## Computed formation energy, density and volume per atom for crystals of space group Pm

For 11 crystals of space group Pm, the formation energy, density and volume per atom were calculated with PBEsol, using the unnamed code, and are collected in the table.

```
crystal	formation energy (eV/atom)	density (g/cm³)	volume per atom (Å³)
HfCdFe2Re2	0.01	14.3	14.999
Ag5PdSn2	-0.14	10.4	17.648
CoNiPt2Si4	-0.70	9.7	13.233
Hf4Ti3IrSi8	-0.77	8.6	15.438
Pd4Si3Ge	-0.59	8.1	14.854
Ti3V2WSi2	-0.20	7.0	14.463
GaIn3Sb2AsP	-0.13	5.5	28.971
ThY3P8	-1.04	5.5	18.953
AlGa2InSb4	-0.09	5.3	30.151
Si3Ge3Sn2	0.11	4.6	24.394
Al3In3S7	-0.73	4.0	20.902
```

Where the volume per atom is larger, the density is usually lower. An exception is seen for Ag5PdSn2 and Ti3V2WSi2: Ag5PdSn2 has the larger volume per atom of the two (17.648 Å³ against 14.463 Å³), yet its density is higher (10.4 g/cm³ against 7.0 g/cm³).

Ag5PdSn2 is denser than Ti3V2WSi2 although its volume per atom is larger. This is explained by its heavier atoms: the mean atomic mass is 110.4 u for Ag5PdSn2 against 60.7 u for Ti3V2WSi2. Since density is mean atomic mass divided by volume per atom, the heavier atoms outweigh the larger volume. A second departure is seen between HfCdFe2Re2 and CoNiPt2Si4. The volume per atom is larger for HfCdFe2Re2 (14.999 Å³) than for CoNiPt2Si4 (13.233 Å³), whereas the density is higher for HfCdFe2Re2 (14.3 g/cm³) than for CoNiPt2Si4 (9.7 g/cm³). That HfCdFe2Re2 is denser than CoNiPt2Si4 despite a larger volume per atom is due to the mass of its atoms. On average they weigh 129.2 u, compared with 77.5 u in CoNiPt2Si4, and density is mean atomic mass over volume per atom. At the top of the range in volume per atom stands AlGa2InSb4 with 30.151 Å³. At the bottom stands CoNiPt2Si4 with 13.233 Å³.